## Surface energy and work function across a set of films with (10-10) faces

We calculated the surface energy and work function of 14 films with (10-10) faces with PBE, running the calculations in Quantum ESPRESSO 7.5. The table gathers the results.

```
crystal	crystal structure	film	surface energy (J/m²)	work function (eV)
Au(10-10)	hcp	20.2 Å	0.72	5.216
NiRu(10-10)	R-3m	5.3 Å	2.52	4.735
RhRu2(10-10)	CdI2 type	11.7 Å	2.81	4.641
Fe2Si(10-10)	P-3m1	13.6 Å	2.16	4.626
LiPt2Sn(10-10)	P6_3/mmc	3.9 Å	1.20	4.516
TaCu(10-10)	R-3m	6.5 Å	1.90	4.382
Ta2V3Si(10-10)	P6_3/mmc	8.6 Å	2.76	4.315
ZrGe(10-10)	NiAs type	6.6 Å	1.14	4.245
TaNbN2(10-10)	P-3m1	7.6 Å	2.10	4.205
NiAgSn2(10-10)	P-3m1	7.2 Å	0.81	4.077
Zr3CN2(10-10)	P-3m1	8.5 Å	2.57	3.618
ScVC2(10-10)	R-3m	5.3 Å	2.85	3.567
LiAg(10-10)	NiAs type	12.7 Å	0.65	3.372
LiMg2(10-10)	R32	6.3 Å	0.66	3.321
```

For surface energy and work function, this table shows no clear relation. RhRu2(10-10) and ScVC2(10-10) have nearly the same surface energy, 2.81 J/m² and 2.85 J/m², but clearly different work function: 4.641 eV against 3.567 eV.

The 3 crystals that contain lithium have a mean surface energy of 0.84 J/m². For the others the mean is 2.03 J/m². For surface energy, the table runs from 0.65 J/m² for LiAg(10-10) up to 2.85 J/m² for ScVC2(10-10).